### Density, elastic constant C11 and transverse speed of sound of crystals that contain ruthenium

For 9 crystals that contain ruthenium, the table gives the density, elastic constant C11 and transverse speed of sound as calculated with MACE-MPA-0 in MACE.

```
crystal     structure  density (g/cm³)  C11 (GPa)  transverse speed of sound (km/s)
TiAlRu2       Heusler              8.1        393                              3.60
Ru6WMo          P-6m2             12.7        539                              3.57
Ba2ZrRuO6      P4/mmm              6.5        263                              3.47
V6RuGe           Pm-3              7.5        317                              3.37
Sr3Ru2SnO9     P4/mmm              6.2        250                              3.34
NiCu3Ru2        P-3m1              9.9        320                              2.66
CoRu2Sn       Heusler             10.8        252                              2.63
Ni2RuSi6        P-3m1              5.1        185                              2.46
Ba3CaRu2S9      P-3m1              4.3         81                              1.82
```

In most cases, a crystal whose transverse speed of sound is higher also has a higher elastic constant C11. Ba2ZrRuO6 and NiCu3Ru2 run against this tendency. Ba2ZrRuO6 has the higher transverse speed of sound, 3.47 km/s against 2.66 km/s, but its elastic constant C11, 263 GPa, is lower than the 320 GPa of NiCu3Ru2. In the table, TiAlRu2 has the highest transverse speed of sound, at 3.60 km/s, and Ba3CaRu2S9 has the lowest transverse speed of sound, at 1.82 km/s.

It should be kept in mind that these calculations do not decide whether all of the crystals can be made, and that some exist only on paper.